Using Quantum ESPRESSO at the LDA level, the effective electron mass, minimum direct gap and effective hole mass were computed for 11 crystals that contain indium, and the table below reports them. Structural relaxation was carried out earlier with PBEsol, and the relaxed structures served as input for these calculations. The mean atomic mass listed here is derived from the formula, not computed by the workflow.

```
crystal	electron mass (mₑ)	mean atomic mass (u)	minimum direct gap (eV)	hole mass (mₑ)
ScAl2InO6 (P-3m1)	0.45	30.97	3.096	1.56
ScInO3 (Cm)	0.38	41.55	2.808	3.04
Y3Al2InN6 (P3m1)	0.22	43.30	1.228	0.49
LiInC (P6_3/mmc)	0.06	44.59	0.395	0.12
GaInO3 (P6_3/mmc)	0.19	46.51	1.744	1.57
ScInN2 (I-42d)	0.47	46.95	2.342	1.64
ScInN2 (R-3m)	0.69	46.95	2.559	0.41
AlGa2In3N6 (P31m)	0.09	49.58	0.580	0.26
YAlIn2N4 (P3m1)	0.15	50.19	0.853	0.69
Ga4In3P7 (R3m)	0.08	60.01	0.606	0.19
NaIn2AgS4 (C2/m)	0.14	61.09	0.858	0.84
```

In general, a larger minimum direct gap goes along with a larger effective electron mass in these crystals, with some exceptions. The tendency does not hold for ScAl2InO6 and ScInN2 (R-3m). Here the crystal with the larger minimum direct gap is ScAl2InO6 (3.096 eV against 2.559 eV), but the effective electron mass of ScAl2InO6 (0.45 mₑ) is smaller than that of ScInN2 (R-3m) (0.69 mₑ). Another case that does not follow the tendency involves ScInO3 and ScInN2 (I-42d). The minimum direct gap of ScInO3 is larger (2.808 eV against 2.342 eV), but its effective electron mass of 0.38 mₑ is smaller than that of ScInN2 (I-42d), which is 0.47 mₑ. Averaged over the 4 crystals that contain scandium, the effective electron mass is 0.50 mₑ. For the rest of the table the mean is 0.13 mₑ. Looking at the effective electron mass column, ScInN2 (R-3m) stands at the top with 0.69 mₑ, whereas LiInC, at 0.06 mₑ, has the smallest effective electron mass of the table.